**Crystals that contain magnesium: volume per atom and minimum direct gap**

This table contains calculated volume per atom and minimum direct gap for 15 crystals that contain magnesium. Method: r2SCAN. Program: VASP. Mean atomic mass: obtained from the formula, not computed.

| crystal | structure | volume per atom (Å³) | mean atomic mass (u) | minimum direct gap (eV) |
|---|---|---|---|---|
| MgHgTe2 | R3m | 34.611 | 120.02 | 0.6 |
| MgZn8CdSe10 | P3m1 | 23.669 | 72.47 | 1.5 |
| MgZnCd2Se4 | Cm | 26.615 | 78.80 | 1.6 |
| Y4MgZnS8 | F-43m | 24.103 | 50.13 | 1.6 |
| MgCd2S3 | P3m1 | 24.476 | 57.55 | 2.1 |
| MgSb2C2 | P-3m1 | 18.075 | 58.37 | 2.1 |
| MgZn3Se2S2 | R3m | 21.892 | 55.31 | 2.2 |
| Mg4CdTe5 | R3m | 34.027 | 84.76 | 2.2 |
| MgCd2S3 | Cmc2_1 | 24.454 | 57.55 | 2.3 |
| Ba2MgMoO6 | Fm-3m | 13.262 | 49.09 | 2.5 |
| Mg2ZnO3 | P6_3mc | 11.799 | 27.00 | 2.6 |
| SrMg2P2 | P-3m1 | 23.173 | 39.64 | 2.6 |
| MgZnS2 | R-3m | 22.744 | 38.45 | 2.8 |
| Mg3Ti2O7 | Cmc2_1 | 10.062 | 23.39 | 3.3 |
| MgO | R-3m | 9.308 | 20.15 | 5.0 |

Crystals with a higher mean atomic mass tend to have a larger volume per atom. The tendency does not hold in every case. Compare MgSb2C2 and Y4MgZnS8: the former has the higher mean atomic mass (58.37 u against 50.13 u), but its volume per atom is smaller (18.075 Å³ against 24.103 Å³). MgZn8CdSe10 and MgCd2S3 (P3m1) also depart from the tendency. MgZn8CdSe10 has the higher mean atomic mass (72.47 u vs. 57.55 u) but the smaller volume per atom (23.669 Å³ vs. 24.476 Å³). Splitting the table into the 4 crystals that contain oxygen and the rest gives a mean volume per atom of 11.108 Å³ for the first group and 25.258 Å³ for the second.